Table of elastic constant C11, shear modulus and Poisson's ratio: crystals that contain ruthenium

Below are elastic constant C11, shear modulus and Poisson's ratio of 19 crystals that contain ruthenium, all computed with PET-OMat-S in UPET.

| crystal | C11 (GPa) | shear modulus (GPa) | Poisson's ratio |
|---|---|---|---|
| ThRu2 (cubic Laves) | 168.05 | 6.61 | 0.4800 |
| Ru3Ge (Cu3Au type) | 251.95 | 23.89 | 0.4497 |
| Ti2AlRu (Heusler) | 205.94 | 29.61 | 0.4043 |
| Tl3Ru (P4_2/mnm) | 102.35 | 32.57 | 0.2899 |
| Al2Ru (antifluorite) | 176.03 | 34.79 | 0.3752 |
| LuRu (CsCl type) | 205.86 | 44.37 | 0.3393 |
| MnGa2Ru (P4/mmm) | 162.36 | 46.95 | 0.3221 |
| TiFe2RuO6 (R3) | 282.49 | 64.11 | 0.3469 |
| TaCu2Ru (P4/mmm) | 286.90 | 68.51 | 0.3474 |
| Cu3Ru (R-3m) | 295.52 | 68.79 | 0.3208 |
| ScNi2RuO6 (R3) | 271.21 | 74.85 | 0.3094 |
| Ti3TaNb4Ru8 (P4mm) | 338.24 | 76.54 | 0.3416 |
| ZrRu3 (Cu3Au type) | 288.91 | 79.75 | 0.3319 |
| AlNiRhRu (F-43m) | 251.64 | 82.30 | 0.3215 |
| FeRu2Sn (Heusler) | 282.55 | 83.86 | 0.3153 |
| TiAl2Ru3 (P-3m1) | 321.21 | 91.20 | 0.3008 |
| Al3Rh2Ru (P4/mmm) | 340.74 | 110.56 | 0.2579 |
| ZrRu2N3 (P-3m1) | 533.81 | 140.49 | 0.2913 |
| NiIrRu (P3m1) | 505.68 | 143.70 | 0.2699 |

The Poisson's ratio is highest for ThRu2, at 0.4800, and lowest for Al3Rh2Ru, at 0.2579. By and large, the crystals with the higher Poisson's ratio are those with the lower shear modulus. Compare Ti3TaNb4Ru8 with Tl3Ru. With 0.3416, Ti3TaNb4Ru8 has the higher Poisson's ratio (against 0.2899), yet its shear modulus of 76.54 GPa is higher than the 32.57 GPa of Tl3Ru. With almost equal Poisson's ratios, 0.2899 and 0.2913, Tl3Ru and ZrRu2N3 still differ clearly in shear modulus: 32.57 GPa against 140.49 GPa.

Not all of these crystals are necessarily makeable, which these calculations cannot show. Some exist only on paper.